## Chromium-doped crystals that contain oxygen and their maximum atomic spin moment and density of states near the Fermi level

The table below holds 8 chromium-doped crystals that contain oxygen. Its columns give the maximum atomic spin moment and density of states near the Fermi level. The values come from calculations with PBEsol in the unnamed plane-wave code.

\begin{tabular}{lrrrr}
\hline
crystal & crystal structure & defect & max. spin moment of an atom (μB) & DOS within 0.4 eV of the Fermi level (states/eV per atom) \\
\hline
VO2 & Pnma & Cr-doped, cell of 24 atoms & 2.2 & 0.5 \\
HfTi2VO8 & Cmm2 & Cr-doped, cell of 24 atoms & 2.2 & 0.3 \\
SrCuO2 & P4/mmm & Cr-doped, cell of 32 atoms & 2.1 & 0.3 \\
RuO2 & Pa-3 & Cr-doped, cell of 24 atoms & 1.8 & 0.6 \\
Ba2RuSnO6 & P4/mmm & Cr-doped, cell of 40 atoms & 1.8 & 0.4 \\
IrO2 & Pa-3 & Cr-doped, cell of 24 atoms & 1.7 & 0.5 \\
Rh2WO6 & P4\_2/mnm & Cr-doped, cell of 36 atoms & 1.4 & 0.3 \\
NiCuO4 & Imma & Cr-doped, cell of 24 atoms & 0.3 & 0.4 \\
\hline
\end{tabular}

Compare the density of states near the Fermi level with the maximum atomic spin moment. No clear pattern connects the two in this table.